Using CP2K and PBEsol, we determined the maximum gap near the Fermi level, distance to the site's neighbours and change in volume per atom of 10 point defects in crystals that contain oxygen. The table summarizes these results.

| crystal | crystal structure | defect | max. gap near the Fermi level (eV) | mean distance to neighbours (Å) | change in volume (%) |
|---|---|---|---|---|---|
| Pb3O4 | Pbam | Al-doped, cell of 28 atoms | 0.64 | 2.0147 | -5.716 |
| WO3 | P4/nmm | 25% Ti | 1.27 | 1.9152 | 0.332 |
| BaCu2O2 | I4_1/amd | 25% H | 1.18 | 1.6758 | 0.454 |
| TiO2 | C2 | 25% Al | 3.14 | 1.7628 | 1.720 |
| Si3SnO8 | Immm | 8.33% Ga | 2.99 | 1.9663 | 1.735 |
| ZrHfO4 | P-4m2 | 25% Y | 4.39 | 2.2535 | 1.876 |
| ZrO2 | P2_1/c | Pb-doped, cell of 24 atoms | 2.10 | 2.2531 | 2.284 |
| Ta2O5 | Cmmm | 12.5% Bi | 0.76 | 2.0939 | 2.797 |
| MgZnO2 | P-4m2 | 25% In, +2% biaxial strain in the (001) plane | 0.89 | 2.1207 | 4.932 |
| SiGe3O8 | P2/m | 12.5% Cl | 0.38 | 2.5786 | 27.998 |

The calculations placed SiGe3O8 with 12.5% Cl at the top of the range in distance to the site's neighbours, with 2.5786 Å, and BaCu2O2 with 25% H at the bottom, with 1.6758 Å. Across the table, the distance to the site's neighbours and the change in volume per atom mostly increased together. The tendency did not hold for Al-doped Pb3O4 compared with TiO2 with 25% Al: with a larger distance to the site's neighbours (2.0147 Å against 1.7628 Å), Al-doped Pb3O4 had a smaller change in volume per atom, -5.716 % against 1.720 %.